## Work function and mean nearest-neighbour distance of sheets that contain hafnium

Each row of the table is one of 6 sheets that contain hafnium. The columns give the work function and mean nearest-neighbour distance. These are results of PBE+D3(BJ) calculations in GPAW 26.7.0.

| crystal | form | work function (eV) | mean nearest-neighbour distance (Å) |
|---|---|---|---|
| Hf3SnSe8 | single layer | 5.653 | 2.686 |
| Hf2VSe6 | single layer | 5.432 | 2.593 |
| ZrHfTaSe6 | 2 layers | 4.971 | 2.631 |
| ZrHf2Te3Se3 | 2 layers | 4.924 | 2.734 |
| HfTaTe4 | 2 layers | 4.461 | 2.813 |
| HfTe5 | 2 layers | 4.402 | 2.893 |

Compare the mean nearest-neighbour distance with the work function. Where the mean nearest-neighbour distance is larger, the work function tends to be smaller. An exception is Hf3SnSe8. Its mean nearest-neighbour distance of 2.686 Å is larger than the 2.593 Å of Hf2VSe6. Its work function of 5.653 eV is larger than the 5.432 eV of Hf2VSe6. Hf3SnSe8 has the largest work function, with 5.653 eV. HfTe5 has the smallest, with 4.402 eV.